For 9 crystals that contain tin I ran PBE calculations in CP2K to get the densities. The values are in the table. Unlike the other columns, the mean atomic mass is not computed but read off the formula.

```
crystal	mean atomic mass (u)	density (g/cm³)
GeSnO4 (P2)	42.56	4.4
MgSn2Se2S (P-3m1)	75.29	5.0
Si2Ge3SnPbC (Pm)	76.50	5.4
Sr2ZrSnO6 (I4/m)	48.12	5.6
Ti2SnC (P6_3/mmc)	56.61	6.2
HfSnC2 (P-4m2)	80.31	8.1
Cu6SnSb (P4/mmm)	77.72	8.6
LaYPt4Sn4 (P4mm)	148.30	10.6
Hf5GaSn3 (P6_3/mcm)	146.48	11.4
```

As a rough rule, a higher density comes with a higher mean atomic mass in these crystals. One exception is Sr2ZrSnO6: its density is higher than that of MgSn2Se2S (5.6 g/cm³ against 5.0 g/cm³), yet its mean atomic mass is lower (48.12 u against 75.29 u). The lower density of MgSn2Se2S comes from the space its atoms take. The volume per atom is 25.216 Å³ for MgSn2Se2S and 14.188 Å³ for Sr2ZrSnO6, which more than offsets the heavier atoms of MgSn2Se2S. Ti2SnC and Si2Ge3SnPbC likewise do not fit. I get a higher density for Ti2SnC (6.2 g/cm³) than for Si2Ge3SnPbC (5.4 g/cm³), and still the mean atomic mass of Ti2SnC (56.61 u) is lower than that of Si2Ge3SnPbC (76.50 u). Si2Ge3SnPbC is the less dense of the two even though its atoms are heavier. The reason is that they take up more room, 23.686 Å³ per atom against 15.181 Å³ for Ti2SnC. The density of Hf5GaSn3, 11.4 g/cm³, is the highest density here, while that of GeSnO4, 4.4 g/cm³, is the lowest density.

I expect the PBE volumes to be slightly too large and the densities slightly too low.